### Sheets that contain chlorine: layer spacing and energy above the bulk

In the table, 15 sheets that contain chlorine are given with their layer spacing and energy above the bulk, which were obtained from MACE-MPA-0+D3(BJ) calculations in MACE.

| crystal | form | layer spacing (Å) | energy above the bulk (J/m²) |
|---|---|---|---|
| Mg2ZnCl6 | 2 layers | 5.721 | 0.233 |
| CuCl2 | 2 layers | 5.747 | 0.192 |
| ZnCd3Cl8 | 2 layers | 5.829 | 0.212 |
| CdCl2 | 2 layers | 5.832 | 0.205 |
| MgCl2 | 4 layers | 5.838 | 0.205 |
| TiRhCl6 | 2 layers | 5.985 | 0.311 |
| NiICl | 2 layers | 6.298 | 0.307 |
| MnZnPCl | 3 layers | 6.507 | 0.258 |
| Bi4BrCl3O4 | 2 layers | 7.424 | 0.346 |
| Re3S4Cl | 2 layers | 7.875 | 0.546 |
| HfTiN2Cl2 | 2 layers | 8.061 | 0.296 |
| ZrHfN2Cl2 | 3 layers | 9.244 | 0.335 |
| Hf2BrN2Cl | 2 layers | 9.407 | 0.300 |
| NaNbCl6 | 2 layers | 9.484 | 0.268 |
| Bi4AsTe4Cl | 2 layers | 9.819 | 0.430 |

Of all crystals in the table, Mg2ZnCl6 has the smallest layer spacing (5.721 Å) and Bi4AsTe4Cl the largest (9.819 Å). A tendency can be seen for the layer spacing to be larger in crystals whose energy above the bulk is higher. This does not hold for every pair. Bi4BrCl3O4 has a higher energy above the bulk than NaNbCl6 (0.346 J/m² against 0.268 J/m²), but a smaller layer spacing (7.424 Å against 9.484 Å). A mean layer spacing of 8.904 Å is found for the 3 crystals that contain hafnium, compared with 6.863 Å for the rest.